**Results for crystals of space group Cmcm that contain tin: lattice parameter c, volume per atom, lattice parameter b and density**

Listed below are the lattice parameter c, volume per atom, lattice parameter b and density of 6 crystals of space group Cmcm that contain tin. All values were calculated at the LDA level, with CP2K 2026.2 used throughout.

| crystal | c (Å) | volume per atom (Å³) | b (Å) | density (g/cm³) |
|---|---|---|---|---|
| Sn3SO6 | 5.5576 | 16.3 | 11.839 | 4.947 |
| NiSnH3 | 4.8248 | 10.7 | 13.597 | 5.623 |
| CoSnH3 | 4.6648 | 9.6 | 12.960 | 6.253 |
| SnH4 | 4.4237 | 9.9 | 10.681 | 4.116 |
| CaSn | 4.2751 | 28.4 | 11.329 | 4.637 |
| Si3Sn | 3.9859 | 22.5 | 11.312 | 3.740 |

Where the density is higher, the lattice parameter c is mostly larger too. A departure from this tendency is seen for CoSnH3 and Sn3SO6. Although the density of CoSnH3 (6.253 g/cm³) is higher than that of Sn3SO6 (4.947 g/cm³), its lattice parameter c is smaller, at 4.6648 Å against 5.5576 Å. The extremes of the lattice parameter c are given by Sn3SO6 with 5.5576 Å at the upper end and by Si3Sn with 3.9859 Å at the lower end.